**Density of states near the Fermi level and work function of films that contain magnesium**

For 6 films that contain magnesium, the density of states near the Fermi level and work function were obtained from LDA calculations carried out with CP2K, and the results are collected in the following table. The crystal structures used in these calculations had previously been relaxed with r2SCAN.

| crystal | crystal structure | film | DOS within 0.2 eV of the Fermi level (states/eV per atom) | work function (eV) |
|---|---|---|---|---|
| MgSc2N(10-10) | P6_3/mmc | 11.1 Å | 0.850 | 3.114 |
| MgSc2Ga2(100) | P4/mbm | 7.2 Å | 0.975 | 3.779 |
| MgZn2(001) | C2/c | 4.8 Å | 0.443 | 4.031 |
| MgGa3Ni4(10-10) | R-3m | 3.6 Å | 0.533 | 4.104 |
| MgAg3(111) | Cu3Au type | 7.1 Å | 0.456 | 4.558 |
| MgAlB4(100) | Immm | 4.6 Å | 0.357 | 4.915 |

Among the crystals in the table, MgSc2Ga2(100) has the highest density of states near the Fermi level, at 0.975 states/eV per atom, while MgAlB4(100) has the lowest, at 0.357 states/eV per atom. A higher density of states near the Fermi level is usually accompanied by a smaller work function in this table. Not every pair follows the trend. MgSc2Ga2(100), whose density of states near the Fermi level is higher than that of MgSc2N(10-10) (0.975 states/eV per atom versus 0.850 states/eV per atom), has a work function of 3.779 eV, which is larger than the 3.114 eV found for MgSc2N(10-10).